**Poisson's ratio, elastic constant C33 and bulk modulus across crystals of three elements**

Here are calculated Poisson's ratio, elastic constant C33 and bulk modulus for 8 crystals of three elements. The calculations were done with PET-OMat-S in UPET 0.3.1.

| crystal | structure | Poisson's ratio | C33 (GPa) | bulk modulus (GPa) |
|---|---|---|---|---|
| NbSi5C6 | P3m1 | 0.26 | 452.7 | 199 |
| Al5Rh4Ru | P4/m | 0.25 | 347.9 | 193 |
| Ti2Nb4C3 | P-3m1 | 0.35 | 325.9 | 179 |
| Co2NiIr | P4/mmm | 0.21 | 208.9 | 154 |
| NbMoSi2 | R-3m | 0.37 | 143.2 | 141 |
| CdAs2O6 | P-31m | 0.30 | 150.8 | 128 |
| HfTiAg | I4mm | 0.32 | 142.1 | 105 |
| Mg2TeSe | P-6m2 | 0.30 | 107.3 | 52 |

I see a general tendency for a higher elastic constant C33 to go with a higher bulk modulus. One exception is CdAs2O6: its elastic constant C33 is higher than that of NbMoSi2 (150.8 GPa against 143.2 GPa), yet its bulk modulus is lower (128 GPa against 141 GPa). Of all entries, NbSi5C6 has the highest bulk modulus, at 199 GPa, and Mg2TeSe has the lowest, at 52 GPa.